# Crystals of 5 elements, calculated mean nearest-neighbour distance and band gap

For 13 crystals of 5 elements, the mean nearest-neighbour distance and band gap were calculated with rVV10, using VASP. The values are given in the table below. The mean atomic mass in the table is not a result of the calculations but follows from the formula.

| crystal | structure | mean nearest-neighbour distance (Å) | band gap (eV) | mean atomic mass (u) |
|---|---|---|---|---|
| BaCaRuBO6 | F-43m | 1.99 | 0.000 | 39 |
| H2C6S2I2O | P-1 | 1.44 | 0.000 | 31 |
| BaCaAlRuO6 | F-43m | 2.11 | 0.000 | 40 |
| Nb2WMoSe6S2 | Pm | 2.54 | 0.000 | 84 |
| Au2Bi2PNCl2 | R3m | 2.51 | 0.000 | 116 |
| BaCaGaRuO6 | F-43m | 2.15 | 0.218 | 44 |
| BaCaInRuO6 | F-43m | 2.17 | 0.453 | 49 |
| As2H2C9S2Cl2 | P-1 | 1.47 | 0.770 | 23 |
| H3C8NOF2 | P2_1/c | 1.24 | 0.908 | 11 |
| PH2C8SF3 | P-1 | 1.36 | 1.325 | 15 |
| Ag2C2SN2O | Pm | 1.49 | 1.862 | 39 |
| ScAlGaInO6 | R3 | 1.98 | 2.712 | 35 |
| Na2C2SN2O | Pm | 1.55 | 3.483 | 18 |

Nb2WMoSe6S2 is found to have the largest mean nearest-neighbour distance in the table (2.54 Å), while H3C8NOF2 has the smallest (1.24 Å). As a rule, the crystals with the larger mean nearest-neighbour distance are also those with the higher mean atomic mass. Na2C2SN2O and H2C6S2I2O run against this tendency. Although Na2C2SN2O has the larger mean nearest-neighbour distance (1.55 Å, compared with 1.44 Å for H2C6S2I2O), its mean atomic mass of 18 u is lower than the 31 u of H2C6S2I2O. Along BaCaAlRuO6 2.11 Å, BaCaGaRuO6 2.15 Å, BaCaInRuO6 2.17 Å, where only one element moves down its group, each step is accompanied by a rise in the mean nearest-neighbour distance.